The table lists ionisation energy, electron affinity and band gap for 13 sheets that contain zirconium, calculated with HSE06@PBE in GPAW. Geometries come from an earlier relaxation with r2SCAN.

\begin{tabular}{lrrr}
\hline
crystal & ionisation energy (eV) & electron affinity (eV) & band gap (eV) \\
\hline
ZrI2 & 4.20 & 3.354 & 0.85 \\
ZrBr2 & 4.48 & 3.339 & 1.14 \\
ZrCl2 & 4.70 & 3.546 & 1.15 \\
ZrHfSe4 & 6.07 & 4.656 & 1.41 \\
ZrHf2Se4S2 & 6.27 & 4.600 & 1.67 \\
ZrSn3S8 & 7.24 & 5.543 & 1.70 \\
ZrPt2Se2S4 & 6.37 & 4.454 & 1.91 \\
Zr2PtSe2S4 & 6.52 & 4.551 & 1.97 \\
Zr3Se2S4 & 6.67 & 4.704 & 1.97 \\
Zr4SeS7 & 6.86 & 4.802 & 2.05 \\
ZrHfS4 & 7.00 & 4.796 & 2.20 \\
ZrS2 & 7.03 & 4.775 & 2.26 \\
ZrMo2O8 & 9.98 & 4.888 & 5.09 \\
\hline
\end{tabular}

Crystals with a higher ionisation energy tend to have a larger band gap. The tendency fails for ZrSn3S8 compared with Zr4SeS7. Its ionisation energy is higher (7.24 eV against 6.86 eV), but its band gap is smaller (1.70 eV against 2.05 eV). No crystal in the table exceeds ZrMo2O8 in band gap (5.09 eV), and none falls below ZrI2 (0.85 eV).